Using PBEsol calculations run in CP2K, the mean nearest-neighbour distance and lattice parameter b were determined for 9 crystals of space group P2/m that contain tellurium. The results are shown below.

```json
[
  {"crystal": "VPdTe2S2", "mean nearest-neighbour distance (Å)": 2.451, "b (Å)": 3.5294},
  {"crystal": "PdSnTe2S2", "mean nearest-neighbour distance (Å)": 2.614, "b (Å)": 3.7988},
  {"crystal": "PdPtTe2S2", "mean nearest-neighbour distance (Å)": 2.487, "b (Å)": 3.8019},
  {"crystal": "ZrCrAgTe4", "mean nearest-neighbour distance (Å)": 2.827, "b (Å)": 3.9886},
  {"crystal": "AuBiTe4", "mean nearest-neighbour distance (Å)": 2.887, "b (Å)": 4.2269},
  {"crystal": "Ge2Sn4Te3Se3", "mean nearest-neighbour distance (Å)": 2.978, "b (Å)": 4.2920},
  {"crystal": "Pb4TeSeSO", "mean nearest-neighbour distance (Å)": 2.810, "b (Å)": 4.3148},
  {"crystal": "Pb4TeSeS2", "mean nearest-neighbour distance (Å)": 3.037, "b (Å)": 4.3681},
  {"crystal": "SnPbTeSe", "mean nearest-neighbour distance (Å)": 3.100, "b (Å)": 4.4344}
]
```

Of the crystals listed, SnPbTeSe has the largest lattice parameter b (4.4344 Å), while the smallest lattice parameter b belongs to VPdTe2S2 (3.5294 Å). On the whole, the lattice parameter b follows the mean nearest-neighbour distance, with crystals of larger mean nearest-neighbour distance mostly showing a larger lattice parameter b. A counterexample is provided by AuBiTe4, whose mean nearest-neighbour distance of 2.887 Å is larger than the 2.810 Å of Pb4TeSeSO, while its lattice parameter b of 4.2269 Å is smaller than that of Pb4TeSeSO, which is 4.3148 Å. The 3 crystals that contain palladium have a mean lattice parameter b of 3.7100 Å, while the mean for the remaining crystals is 4.2708 Å.